Calculated values of maximum shift of a host atom and outward shift of the neighbours for point defects in crystals that contain phosphorus

We calculated the maximum shift of a host atom and outward shift of the neighbours of 10 point defects in crystals that contain phosphorus with PET-OMat-S+D3(BJ), running UPET, and the values are set out in the table below.

| crystal | crystal structure | defect | max. shift of a host atom (Å) | mean outward shift of neighbours (Å) |
|---|---|---|---|---|
| AlGa2In2P5 | R3m | Ga vacancy (site 1 of 2), cell of 29 atoms | 0.63 | −0.21 |
| In2AsP | P3m1 | P vacancy, cell of 35 atoms | 0.67 | −0.20 |
| Al5AsP4 | R3m | Al vacancy (site 3 of 5), cell of 29 atoms | 0.27 | −0.15 |
| AlGaInP3 | Cm | P vacancy (next to 1 Al, 1 Ga and 2 In), cell of 35 atoms | 0.43 | −0.13 |
| TaNbP2 | Imm2 | Ta vacancy, cell of 35 atoms | 0.08 | −0.05 |
| KCd4P3 | R-3m | K vacancy, −3% biaxial strain in the (0001) plane, cell of 31 atoms | 0.16 | −0.05 |
| LiHgP | R3m | Li vacancy, +3% biaxial strain in the (111) plane, cell of 23 atoms | 0.10 | 0.03 |
| BP | wurtzite | P vacancy, cell of 47 atoms | 0.05 | 0.04 |
| ZnGeP2 | I-42d | Ge-on-P antisite, cell of 32 atoms | 0.15 | 0.06 |
| GaIn2P3 | Imm2 | In-on-Ga antisite, cell of 30 atoms | 0.16 | 0.15 |

Where the maximum shift of a host atom was larger, the outward shift of the neighbours was mostly smaller. An exception was found in the In-on-Ga antisite in GaIn2P3 and the Ta vacancy in TaNbP2. Although the maximum shift of a host atom was larger for the In-on-Ga antisite in GaIn2P3 (0.16 Å) than for the Ta vacancy in TaNbP2 (0.08 Å), the outward shift of the neighbours of the In-on-Ga antisite in GaIn2P3 was larger: 0.15 Å against −0.05 Å. Among the crystals of the table, the P vacancy in In2AsP had the largest maximum shift of a host atom, at 0.67 Å, and the P vacancy in BP the smallest, at 0.05 Å.